A table of formation energies for crystals that contain phosphorus

The following table collects formation energies for 14 crystals that contain phosphorus. These are calculated values, obtained with r2SCAN using GPAW. The mean atomic mass follows from the formula alone, so it is not among the calculated results.

\begin{tabular}{lrr}
\hline
crystal & mean atomic mass (u) & formation energy (eV/atom) \\
\hline
MgGeP2 (R-3m) & 40 & -0.117 \\
InP3 (R-3m) & 52 & -0.150 \\
GaTlAsP (Pmm2) & 95 & -0.164 \\
Pd2Sb2PI (P2\_1) & 102 & -0.216 \\
AlIn2P2N (Pm) & 55 & -0.353 \\
Al3B3Sb2PN3 (P31m) & 36 & -0.454 \\
Ta3Nb3P4C2 (P-3m1) & 81 & -0.543 \\
TaNb5P6 (P-6) & 69 & -0.575 \\
Ta2ReMoP4 (P3m1) & 96 & -0.709 \\
Al8P3N5 (P3m1) & 24 & -0.965 \\
Sr2AuP (Cmcm) & 101 & -0.974 \\
Y3InP3N (P4/mmm) & 61 & -1.164 \\
TaPO (P2\_1/c) & 76 & -1.520 \\
AlPO4 (I-4) & 20 & -2.780 \\
\hline
\end{tabular}

The formation energy ranges from −2.780 eV/atom for AlPO4 to −0.117 eV/atom for MgGeP2. In this table the formation energy and the mean atomic mass show no clear relation to each other. Al8P3N5 and Sr2AuP have nearly the same formation energy (−0.965 eV/atom and −0.974 eV/atom), but clearly different mean atomic masses: 24 u and 101 u. Not every crystal in this list has necessarily been made, and calculations like these cannot show whether it can be. Some exist only on paper.